### Summary: Fermi velocity and volume per atom of crystals of three elements

For 10 crystals of three elements I computed the Fermi velocity and volume per atom with LDA in GPAW. The table gives the results.

| crystal | mean Fermi velocity (×10⁵ m/s) | volume per atom (Å³) |
|---|---|---|
| TiTaN2 (P-6m2) | 4.0 | 9.681 |
| TaNbC2 (P4/mmm) | 8.8 | 10.731 |
| CoNi2Ru (C2/m) | 2.2 | 10.758 |
| Ta2MnFe (P4/mmm) | 3.4 | 13.481 |
| NiPtSi (half-Heusler) | 7.0 | 13.907 |
| CuSnO2 (I4mm) | 3.2 | 14.738 |
| TiMoGe2 (P-6m2) | 3.8 | 15.175 |
| TaNbP2 (P-6m2) | 3.5 | 15.266 |
| TiNbMo2 (P2/m) | 4.0 | 15.451 |
| ZnPtSb2 (P-3m1) | 6.2 | 20.579 |

Knowing the Fermi velocity of a crystal here says little about its volume per atom.